### The volume per atom and static permittivity of crystals that contain boron

This table gives the volume per atom and static permittivity for 7 crystals that contain boron. The values come from calculations with PBEsol, done in VASP.

```
crystal	volume per atom (Å³)	static relative permittivity
ScAl2BN4 (P-42m)	10.05	13.1
Na3BS3 (C2/c)	20.29	12.8
AlBN2 (R3m)	8.20	10.1
B6As (R-3m)	9.18	8.2
LiSiBO4 (I-4)	9.48	6.1
BPO4 (P3_121)	9.69	5.8
BAsO4 (I-4)	11.61	5.8
```

For these crystals, the volume per atom and the static permittivity appear unrelated. At the top of the range in volume per atom stands Na3BS3, with 20.29 Å³. At the bottom stands AlBN2, with 8.20 Å³.